For each of 17 crystals of space group R3m that contain nitrogen, the table gives the formation energy, mean nearest-neighbour distance, maximum zone-centre phonon frequency without LO shift and minimum optical phonon frequency as calculated with PET-MAD-S 1.6 in UPET.

| crystal | formation energy (eV/atom) | mean nearest-neighbour distance (Å) | max. phonon at Γ, no LO shift (cm⁻¹) | min. optical phonon at Γ (cm⁻¹) |
|---|---|---|---|---|
| B5Sb2N3 | 0.3246 | 1.79 | 1143.0 | −34 |
| In2AsN | −0.0121 | 2.29 | 501.2 | 61 |
| GaIn6As5N2 | −0.1365 | 2.40 | 529.5 | 26 |
| ZnGeN2 | −0.1874 | 1.87 | 799.6 | 133 |
| Al4Sb2PN | −0.2518 | 2.31 | 712.4 | 24 |
| TiInCN | −0.2853 | 2.21 | 658.6 | −82 |
| Al3Ga2As3N2 | −0.4089 | 2.15 | 715.0 | 53 |
| InB4N5 | −0.5931 | 1.64 | 1167.1 | 57 |
| Al5P3N2 | −0.7386 | 2.09 | 725.5 | 83 |
| B5PN4 | −0.8435 | 1.59 | 1186.5 | 217 |
| GaB4N5 | −0.9357 | 1.57 | 1247.1 | 148 |
| Al3Ga4N7 | −1.0842 | 1.91 | 813.7 | 76 |
| TiNb4C2N3 | −1.1060 | 2.19 | 609.4 | 88 |
| AlB4N5 | −1.1658 | 1.57 | 1248.4 | 175 |
| ZrHfGeN | −1.2613 | 2.39 | 517.6 | 121 |
| Sc2Al2BN5 | −1.2819 | 1.83 | 1101.2 | −191 |
| Ti3V2CN4 | −1.5348 | 2.08 | 668.8 | 130 |

There is a general tendency for a higher maximum zone-centre phonon frequency without LO shift to be accompanied by a smaller mean nearest-neighbour distance. The tendency does not hold for Al4Sb2PN and TiNb4C2N3. Here the crystal with the higher maximum zone-centre phonon frequency without LO shift, Al4Sb2PN (712.4 cm⁻¹ against 609.4 cm⁻¹), has the larger mean nearest-neighbour distance (2.31 Å against 2.19 Å).

A negative entry in the phonon table stands for an imaginary frequency and shows that the structure is not stable in this form.